**Calculated values of change in volume per atom and distance to the site's neighbours for point defects in crystals that contain molybdenum**

This table collects our EAM results for the change in volume per atom and distance to the site's neighbours of 10 point defects in crystals that contain molybdenum. We run all calculations in LAMMPS 22 Jul 2025.

| crystal | crystal structure | defect | change in volume (%) | mean distance to neighbours (Å) |
|---|---|---|---|---|
| W7Mo | P-4m2 | 3.57% Zr | 0.7 | 3.0028 |
| TiMo3 | Pm-3n | Ta-doped, cell of 32 atoms | 0.3 | 2.9591 |
| AlPtMo6 | Pm-3 | Au-doped, cell of 32 atoms | 0.5 | 2.8433 |
| Mo | bcc | 3.12% Pb | 2.5 | 2.8363 |
| WMo | Pmmm | 6.25% Zr | 0.7 | 2.7809 |
| W5Mo | Cmmm | 10% Ta | 0.9 | 2.7530 |
| WMo3 | Cmmm | 8.33% Ta | 0.7 | 2.7409 |
| ZrMo2 | cubic Laves | 6.25% W | 0.2 | 2.6875 |
| NiMo | P4/mmm | 6.25% W, +1.6% biaxial strain in the (001) plane | -0.2 | 2.6598 |
| TaCo3Ni3Mo | Amm2 | Ti-doped, cell of 32 atoms | 1.7 | 2.6146 |

Of all entries, W7Mo with 3.57% Zr shows the largest distance to the site's neighbours (3.0028 Å) and Ti-doped TaCo3Ni3Mo the smallest distance to the site's neighbours (2.6146 Å). In this table, change in volume per atom and distance to the site's neighbours show no clear relation.